## Computed maximum atomic spin moments across crystals that contain manganese

For 7 crystals that contain manganese we calculated the maximum atomic spin moments with WC+SOC in Elk, and the results are in the table below. All geometries were relaxed with PBEsol beforehand. The mean atomic mass column is taken from the formula rather than from the calculations.

```
crystal,structure,max. spin moment of an atom (μB),mean atomic mass (u)
Mn2SeS,C2/m,4.07,55
CaMnSn,P4/nmm,3.43,71
MnTe,rock salt,3.92,91
MnTe,NiAs type,3.76,91
MnPdSb,half-Heusler,3.85,94
CaMnPb,P4/nmm,3.63,101
MnPtSb,half-Heusler,3.79,124
```

The maximum atomic spin moment ranges from 3.43 μB for CaMnSn up to 4.07 μB for Mn2SeS. There is no clear pattern linking the mean atomic mass to the maximum atomic spin moment in this table.